The table lists 7 films that contain tin together with their band gap, ionisation energy and electron affinity, calculated with optB86b-vdW in VASP 6.6.1. All calculations use structures relaxed beforehand with PBEsol.

| crystal | crystal structure | film | band gap (eV) | ionisation energy (eV) | electron affinity (eV) |
|---|---|---|---|---|---|
| SiGeSn2(11-20) | R3m | 4.3 Å, H-capped | 1.7 | 5.06 | 3.315 |
| Mg2SnS3(010) | Immm | 13.7 Å | 1.1 | 4.48 | 3.399 |
| SiGeSn(11-20) | P3m1 | 8.3 Å, H-capped | 1.0 | 4.67 | 3.660 |
| Si2Ge3Sn(100) | I-4m2 | 8.1 Å, H-capped | 0.9 | 4.49 | 3.639 |
| SnGeSiC(11-20) | R3m | 3.7 Å | 0.8 | 5.02 | 4.188 |
| Sn2SeS(11-20) | R-3m | 8.3 Å | 0.8 | 4.68 | 3.927 |
| GeSnTe2(010) | Cm | 8.6 Å | 0.4 | 4.60 | 4.151 |

Of all crystals listed, SnGeSiC(11-20) has the largest electron affinity (4.188 eV) and SiGeSn2(11-20) the smallest (3.315 eV). A larger band gap goes, as a rule, with a smaller electron affinity. The tendency does not hold for SiGeSn(11-20) and Si2Ge3Sn(100). With a band gap of 1.0 eV, SiGeSn(11-20) exceeds Si2Ge3Sn(100) (0.9 eV), but the electron affinity of SiGeSn(11-20), 3.660 eV, is larger than that of Si2Ge3Sn(100), 3.639 eV.